# Crystals that contain barium and their band gaps

This table holds the band gaps of 10 crystals that contain barium. The numbers come from HSE06@PBE calculations run in GPAW. The structures used here come from an earlier relaxation with PBEsol, which is another method. The mean atomic mass is not a calculated result. It follows from the formula.

| crystal | structure | band gap (eV) | mean atomic mass (u) |
|---|---|---|---|
| Ba4Se3O | Pm-3m | 2.702 | 100.3 |
| BaSn2PbO6 | Amm2 | 2.704 | 67.8 |
| Ba2TaBiO6 | Pmm2 | 2.976 | 76.1 |
| Ba3HfSn2O9 | P4/mmm | 3.265 | 64.8 |
| BaZr2SnO6 | Amm2 | 4.485 | 53.4 |
| Ba3ZrHf2O9 | P4/mmm | 5.223 | 66.9 |
| BaSrHf2O6 | Imm2 | 5.718 | 67.8 |
| Ba3Nb2O8 | R-3m | 6.153 | 55.8 |
| BaGaBO3F2 | P6_3/m | 7.190 | 38.0 |
| Ba2CaF6 | P-3m1 | 8.582 | 47.6 |

Compare the band gap and mean atomic mass columns. Mostly, where the band gap is larger, the mean atomic mass is lower. Take BaSrHf2O6 and Ba3HfSn2O9. The band gap of BaSrHf2O6 is larger (5.718 eV vs. 3.265 eV), but its mean atomic mass is higher (67.8 u vs. 64.8 u). This goes against the trend.

Ba4Se3O has the smallest band gap of all entries. Ba2CaF6 has the largest band gap. The band gap of Ba4Se3O is 2.702 eV. That of BaSn2PbO6 is 2.704 eV, almost the same. Still, their mean atomic mass values differ clearly: 100.3 u and 67.8 u. The mean band gap is 3.485 eV for the 3 crystals that contain tin. It is 5.506 eV for the remaining crystals. Keep in mind that some of these crystals exist only on paper. Calculations like these cannot tell whether all of them can be made.